This exercise uses 6 crystals of space group P2/m that contain nitrogen. Their volume per atom, density and lattice parameter b come from calculations with LDA in VASP 6.6.1.

```
crystal     volume per atom (Å³)  density (g/cm³)  b (Å)
YScB2N4                     9.58            4.584   2.65
NbRuN2                      9.79            9.409   3.16
YScAl2N4                   10.32            4.904   3.09
Sc8AlInN10                 10.79            4.934   3.14
YScGa2N4                   10.81            6.325   3.17
YScIn2N4                   12.36            7.047   3.31
```

Of all the crystals, YScIn2N4 has the largest lattice parameter b. It is 3.31 Å. At the other end stands YScB2N4, with 2.65 Å. As a rule, the volume per atom is larger in the crystals whose lattice parameter b is larger. The rule is not strict. NbRuN2 has a larger lattice parameter b than YScAl2N4 (3.16 Å against 3.09 Å). Yet its volume per atom is smaller: 9.79 Å³ against 10.32 Å³. Going down the group in YScB2N4 2.65 Å, YScAl2N4 3.09 Å, YScGa2N4 3.17 Å, YScIn2N4 3.31 Å, the lattice parameter b rises step by step.

Keep in mind that volumes from LDA are usually slightly smaller than measured ones. The densities are therefore slightly too high.